Calculations with GLLB-SC in GPAW supplied the effective hole mass, band gap and effective electron mass of the 11 crystals that contain nitrogen shown in the table. A relaxation with r2SCAN preceded these calculations and supplied the crystal structures. Mean atomic masses in the table follow from the formulas and are not outputs of the calculations.

```
crystal	structure	mean atomic mass (u)	hole mass (mₑ)	band gap (eV)	electron mass (mₑ)
B3As2N	Imm2	33	0.251	0.4	0.4
ZnSnN2	Pna2_1	53	0.257	0.9	0.1
Ga5InN6	Cm	46	0.525	2.3	0.2
GaB3N4	P-43m	20	0.713	5.9	0.5
Ta3N5	Imm2	77	0.749	2.7	1.6
AlIn3N4	C2/m	53	1.000	1.4	0.1
SrGe6N8	Imm2	42	1.503	4.9	0.7
MgCN2	R-3m	16	1.536	6.2	1.1
BaGe6N8	Imm2	46	1.601	4.7	0.6
Ba2NCl	R-3m	81	1.909	2.8	0.6
Hf3Si3N8	Imm2	52	2.063	3.2	0.5
```

The band gap is largest for MgCN2, with 6.2 eV, and smallest for B3As2N, with 0.4 eV. A larger effective electron mass tends to go with a larger band gap, although not in every case. One departure from the trend concerns Ta3N5 and GaB3N4. The effective electron mass is 1.6 mₑ for Ta3N5 and 0.5 mₑ for GaB3N4, while the band gap is 2.7 eV and 5.9 eV respectively, so the band gap of Ta3N5 is smaller.